### Work function, mean nearest-neighbour distance and density of states near the Fermi level of films with (110) faces that contain copper

This entry recorded the work function, mean nearest-neighbour distance and density of states near the Fermi level of 14 films with (110) faces that contain copper. All values were calculated at the PBEsol level with the unnamed code.

```
crystal	crystal structure	film	work function (eV)	mean nearest-neighbour distance (Å)	DOS within 0.2 eV of the Fermi level (states/eV per atom)
NiCuPd2(110)	–	8 Å, Cu at the surface	5.0	2.5690	1.4
Hf4CuAu(110)	–	9 Å, Cu at the surface	3.8	2.7482	1.2
CoCuPt2(110)	Pmmm	8.6 Å	5.3	2.5640	1.0
Cu7Sb2(110)	–	11 Å, Sb at the surface	4.0	2.5163	0.3
CuSn4(110)	Ccce	11.1 Å	4.2	2.6552	0.5
Al2CuAg(110)	Pmmm	8.2 Å	4.5	2.5920	0.3
Al6Ni5Cu4Ru5(110)	–	10 Å, Cu at the surface	5.0	2.4560	0.8
Al2CuRu(110)	P4/mmm	4.3 Å	4.8	2.5394	0.6
Ti2CuAg(110)	P4mm	4.5 Å	4.2	2.5344	1.3
Cu(110)	–	11 Å, Cu at the surface	4.5	2.4676	0.3
Al2Ni3Cu3Sn(110)	–	12 Å, Sn at the surface	4.4	2.4362	0.5
Cu3Ag5Au(110)	–	12 Å, Cu at the surface	4.4	2.6865	0.3
Al2InNi3Cu3(110)	–	12 Å, In at the surface	4.4	2.4303	0.5
Al4CuW(110)	Cmme	6.7 Å	4.3	2.5321	0.6
```

The work function ranged from 3.8 eV for Hf4CuAu(110) to 5.3 eV for CoCuPt2(110). The mean nearest-neighbour distance of a crystal here gave no useful indication of its work function.